## Calculated surface energy, minimum direct gap and electron affinity of films with (11-20) faces

Calculations with r2SCAN in VASP yield the surface energy, minimum direct gap and electron affinity of the 17 films with (11-20) faces in the table.

```
crystal,crystal structure,film,surface energy (J/m²),minimum direct gap (eV),electron affinity (eV)
ScInN2(11-20),R-3m,14.8 Å,2.288,0.8,3.5
LuZnCuAs2(11-20),P3m1,4.0 Å,0.772,1.6,3.3
InAgSe2(11-20),P3m1,8.6 Å,0.170,1.1,4.6
NaNbO3(11-20),R3c,5.5 Å,0.858,3.8,2.3
ZnHgSe2(11-20),R3m,8.3 Å,0.227,1.4,4.4
AlGa4Sb2As3(11-20),R3m,4.1 Å,0.481,1.9,3.7
GaInO3(11-20),R3c,7.9 Å,1.419,1.9,5.2
YH2Cl(11-20),P6/mmm,3.8 Å,0.460,3.3,3.1
SbAs(11-20),R3m,6.1 Å,0.507,1.0,4.5
HfSiC2(11-20),R3m,9.8 Å,1.535,1.2,2.8
CsGeCl3(11-20),R3m,3.9 Å,0.116,3.9,2.0
MgSiO3(11-20),R3c,7.3 Å,1.258,4.4,2.6
Mg3Se2S(11-20),P3m1,6.2 Å,0.596,3.3,2.9
MgZnO2(11-20),P-6m2,5.2 Å,1.278,2.8,3.2
Pb2TeS(11-20),R-3m,4.4 Å,0.203,1.9,3.2
AlGa4As5(11-20),R3m,4.0 Å,0.593,2.2,3.6
MgSnPbSe3(11-20),P3m1,4.1 Å,0.165,2.4,3.0
```

Of the crystals listed, ScInN2(11-20) has the highest surface energy, at 2.288 J/m², and CsGeCl3(11-20) the lowest surface energy, at 0.116 J/m². Across these crystals, the minimum direct gap gives no clear indication of the surface energy. The mean surface energy is 1.292 J/m² for the 3 crystals that contain indium and 0.646 J/m² for all others.